The volume per atom, band gap and lattice parameter c shown in the table for 7 crystals of space group P2/c are not measured but computed, using rev-vdW-DF2 as implemented in CP2K 2026.2. While the other values are calculated, the mean atomic mass simply follows from the chemical formula of each crystal.

| crystal | mean atomic mass (u) | volume per atom (Å³) | band gap (eV) | c (Å) |
|---|---|---|---|---|
| ZrCl4 | 47 | 27.137 | 3.4 | 6.1915 |
| HfCl4 | 64 | 26.604 | 3.8 | 6.1464 |
| TiCl4 | 38 | 24.737 | 2.3 | 5.9223 |
| SnCl4 | 52 | 27.153 | 1.9 | 6.2343 |
| HfI4 | 137 | 41.174 | 2.1 | 7.0690 |
| ZrHfSe4 | 98 | 25.457 | 0.3 | 6.5211 |
| HfF4 | 51 | 11.839 | 6.5 | 4.9350 |

The table suggests that the band gap runs against the lattice parameter c, so that a larger lattice parameter c generally goes along with a smaller band gap. ZrCl4 and TiCl4 run against this tendency. ZrCl4 has the larger lattice parameter c (6.1915 Å against 5.9223 Å), while its band gap of 3.4 eV is larger than the 2.3 eV of TiCl4.